# Sheets that contain hafnium and their calculated ionisation energy, electron affinity and minimum direct gap

The table lists the ionisation energy, electron affinity and minimum direct gap of 7 sheets that contain hafnium, as calculated with LDA in GPAW 26.7.0 with local orbitals. The crystal structures were relaxed beforehand with PBE+D3(BJ).

```
crystal           form  ionisation energy (eV)  electron affinity (eV)  minimum direct gap (eV)
ZrHfSe4   single layer                   5.632                     5.4                     0.23
HfSeS         3 layers                   5.868                     5.6                     0.34
ZrHfSe3S  single layer                   5.782                     5.4                     0.38
Hf2TiS6   single layer                   6.282                     5.9                     0.44
HfSe2         4 layers                   5.634                     5.4                     1.18
HfS2          2 layers                   6.491                     5.6                     1.78
HfO2          3 layers                   8.387                     3.9                     4.68
```

Crystals with a higher ionisation energy tend to have a larger minimum direct gap as well. Against this trend, the minimum direct gap of HfSeS (0.34 eV) is smaller than that of HfSe2 (1.18 eV), even though the ionisation energy of HfSeS (5.868 eV) is higher than that of HfSe2 (5.634 eV). The highest ionisation energy in the table is found for HfO2 (8.387 eV), the lowest for ZrHfSe4 (5.632 eV).